Below are 11 point defects in crystals that contain titanium with their defect formation energy, maximum shift of a host atom, outward shift of the neighbours and density of states near the Fermi level, as calculated using the unnamed plane-wave code with PBE.

\begin{tabular}{lrrrrrr}
\hline
crystal & crystal structure & defect & defect formation energy (eV) & max. shift of a host atom (Å) & mean outward shift of neighbours (Å) & DOS within 0.4 eV of the Fermi level (states/eV per atom) \\
\hline
TiNb3N4 & P-6m2 & Nb vacancy (site 2 of 2), cell of 31 atoms & 3.4 & 0.222 & 0.10 & 0.38 \\
ZrTi2C3 & P-3m1 & C vacancy (next to 6 Ti), cell of 23 atoms & 0.9 & 0.086 & 0.09 & 0.25 \\
Ti2Si3Ge & C2 & Si-on-Ti antisite (next to 3 Ge and 7 Si), cell of 36 atoms & 4.2 & 0.113 & 0.05 & 0.41 \\
TiVW2O8 & Immm & V-on-W antisite, cell of 36 atoms & -1.2 & 0.102 & 0.01 & 0.39 \\
TiPdGe & P-62m & Ti vacancy, cell of 26 atoms & 2.2 & 0.540 & 0.01 & 0.67 \\
Ti5Nb & P6/mmm & Ti-on-Nb antisite, cell of 36 atoms & 0.0 & 0.011 & 0.00 & 1.33 \\
TiCuW & P3m1 & W-on-Ti antisite, cell of 27 atoms & -0.1 & 0.047 & -0.01 & 1.01 \\
TiW7 & P2/m & W-on-Ti antisite, cell of 32 atoms & 0.2 & 0.018 & -0.01 & 0.45 \\
Ti2Ta2NbC5 & Cm & Ti-on-Ta antisite (site 1 of 2), cell of 30 atoms & -0.5 & 0.019 & -0.01 & 0.31 \\
TiAlWC & R3m & C vacancy, cell of 27 atoms & 2.0 & 0.073 & -0.04 & 0.63 \\
HfTi3CN3 & R3m & Ti-on-Hf antisite, cell of 32 atoms & -0.1 & 0.046 & -0.04 & 0.37 \\
\hline
\end{tabular}

In this set, knowing the density of states near the Fermi level of a crystal says little about its outward shift of the neighbours. At the top of the density of states near the Fermi level range sits the Ti-on-Nb antisite in Ti5Nb with 1.33 states/eV per atom. At the bottom is the C vacancy in ZrTi2C3 with 0.25 states/eV per atom.

All defects are taken as neutral. Their energies refer to atoms exchanged with the pure elements.